### Table of minimum direct gaps for crystals of space group I-4

Quantum ESPRESSO was used to calculate the minimum direct gaps of 9 crystals of space group I-4 with PBE, and the results were entered in the table. Mean atomic masses were taken from the composition given by each formula and were not part of the calculated results.

| crystal | mean atomic mass (u) | minimum direct gap (eV) |
|---|---|---|
| SrLa4HgSe8 | 105 | 0.4 |
| Al4GaAs5 | 55 | 1.4 |
| GaInAg2S4 | 66 | 0.6 |
| In2CdSe4 | 94 | 0.9 |
| LiLaZrHfO6 | 51 | 3.9 |
| BeSO4 | 18 | 7.0 |
| LiYZrHfO6 | 46 | 4.0 |
| Zr2TiSiO8 | 32 | 3.4 |
| Ca2WMoO8 | 41 | 3.6 |

BeSO4 showed the largest minimum direct gap in the table (7.0 eV), while the smallest minimum direct gap, 0.4 eV, was found for SrLa4HgSe8. The crystals with the larger minimum direct gap generally had the lower mean atomic mass. Compared with Zr2TiSiO8, LiLaZrHfO6 had a larger minimum direct gap, 3.9 eV against 3.4 eV, but a higher mean atomic mass, 51 u against 32 u, contrary to the tendency.

The calculations did not settle whether each of these crystals can be made. Some of them exist only on paper.